# Computed density of states near the Fermi level, change in volume per atom and substitution energy for mercury-doped crystals

The table below lists the density of states near the Fermi level, change in volume per atom and substitution energy of 8 mercury-doped crystals, as calculated with PBEsol in the unnamed plane-wave code.

```
crystal	crystal structure	defect	DOS within 0.4 eV of the Fermi level (states/eV per atom)	change in volume (%)	substitution energy (eV)
Ga4Ru3	C2/m	Hg-doped, −0.5% biaxial strain in the (100) plane, cell of 35 atoms	0.73	0.41	1.024
Th3In5	Cmcm	Hg-doped, cell of 32 atoms	0.57	-0.21	0.018
Al2GaCo3	P4/mmm	Hg-doped, cell of 24 atoms	0.53	2.64	2.139
Sr2InPd2	C2/c	Hg-doped, cell of 30 atoms	0.47	-0.34	0.175
InSb	Cmcm	Hg-doped, cell of 24 atoms	0.38	1.06	0.251
In2Au	antifluorite	Hg-doped, cell of 24 atoms	0.33	0.07	0.341
In2CuAu3	P4mm	Hg-doped, cell of 24 atoms	0.30	1.71	0.519
CaCuP	P6_3/mmc	Hg-doped, cell of 24 atoms	0.30	3.15	1.329
```

The change in volume per atom ranges from −0.34 % for Hg-doped Sr2InPd2 to 3.15 % for Hg-doped CaCuP. The data indicate that change in volume per atom and substitution energy tend to increase together. A larger change in volume per atom is mostly accompanied by a higher substitution energy. One exception is Hg-doped Th3In5, compared with Hg-doped Sr2InPd2. Although the change in volume per atom of Hg-doped Th3In5 is larger (−0.21 % against −0.34 %), its substitution energy (0.018 eV) is lower than that of Hg-doped Sr2InPd2 (0.175 eV). Separating the 5 crystals that contain indium from the rest gives mean changes in volume per atom of 0.46 % and 2.07 %, respectively. The defects are neutral, and their energies refer to atoms exchanged with the pure elements.